Calculated gap between filled and empty levels and defect formation energy of point defects in crystals that contain tellurium

The table lists the gap between filled and empty levels and defect formation energy of 8 point defects in crystals that contain tellurium, calculated with PBE+D3(BJ) in Quantum ESPRESSO.

```
crystal       crystal structure                                                       defect  gap between filled and empty levels (eV)  defect formation energy (eV)
Bi3SbTe6                    R3m                   Te vacancy (site 2 of 6), cell of 29 atoms                                     0.355                           2.0
BiSbTeSe2                   R3m                                 Te vacancy, cell of 34 atoms                                     0.405                           1.8
Bi3SbTe5S                    Pm                   Te vacancy (site 5 of 5), cell of 29 atoms                                     0.236                           1.5
InSb3Te3Se3                  P1            Se-on-Sb antisite (site 3 of 3), cell of 30 atoms                                     0.000                           1.1
Sb4Te4SeS                    Pm                            Cu interstitial, cell of 31 atoms                                     0.000                           0.9
TeSe                     P3_221                                 Se vacancy, cell of 23 atoms                                     0.000                           0.9
Sb2TeSeS                    R3m                           Sb-on-S antisite, cell of 35 atoms                                     0.000                           0.9
Bi2Sb2Te3Se3                 Pm  Te-on-Se antisite (next to 1 Bi and 2 Sb), cell of 30 atoms                                     0.187                           0.2
```

In most cases, the larger the gap between filled and empty levels, the higher the defect formation energy. The trend does not hold for the Te-on-Se antisite in Bi2Sb2Te3Se3 and the Se-on-Sb antisite in InSb3Te3Se3, among others: the Te-on-Se antisite in Bi2Sb2Te3Se3 has the larger gap between filled and empty levels of the two (0.187 eV against 0.000 eV) but a lower defect formation energy (0.2 eV against 1.1 eV). A mean gap between filled and empty levels of 0.296 eV holds for the 4 crystals that contain bismuth, compared with 0.000 eV for the remaining ones. The energies listed are for neutral defects. Atoms removed or added are exchanged with the pure elements.